This page collects the density and volume per atom of 12 crystals of space group R3m that contain sulfur, as calculated with PET-OMAD-S in UPET 0.3.1. Unlike the other columns, the mean atomic mass comes straight from the formula rather than from the calculations.

| crystal | mean atomic mass (u) | density (g/cm³) | volume per atom (Å³) |
|---|---|---|---|
| LiBS2 | 20.47 | 2.288 | 14.9 |
| AgGaS2 | 60.43 | 5.398 | 18.6 |
| Zn2SeS | 60.45 | 4.837 | 20.7 |
| Zn3Cd2S5 | 58.13 | 4.522 | 21.3 |
| BeCd3SeS3 | 65.17 | 4.749 | 22.8 |
| Zn4HgTe2S3 | 81.35 | 5.746 | 23.5 |
| Zn5Te3S2 | 77.38 | 5.272 | 24.4 |
| Mg5Hg3Se4S4 | 72.96 | 4.788 | 25.3 |
| ZnHg2PbS4 | 100.25 | 6.540 | 25.5 |
| Cd2SeS | 83.96 | 5.284 | 26.4 |
| Hg2SeS | 128.05 | 7.865 | 27.0 |
| CdPbS2 | 95.93 | 5.463 | 29.2 |

The density is highest for Hg2SeS and lowest for LiBS2, at 7.865 g/cm³ and 2.288 g/cm³ respectively. There is a general tendency here: where the density is higher, the mean atomic mass is usually higher as well. Comparing AgGaS2 and Mg5Hg3Se4S4 shows an exception. The density is higher for AgGaS2 (5.398 g/cm³) than for Mg5Hg3Se4S4 (4.788 g/cm³). The mean atomic mass, however, is lower for AgGaS2 (60.43 u) than for Mg5Hg3Se4S4 (72.96 u). Although the atoms of Mg5Hg3Se4S4 are heavier, it is the less dense of the two because they take up more room (25.3 Å³ per atom against 18.6 Å³ for AgGaS2). The 4 crystals that contain mercury have a mean density of 6.235 g/cm³, compared with 4.727 g/cm³ for the rest. These results say nothing about whether every crystal here can actually be made. Some are known only from calculations.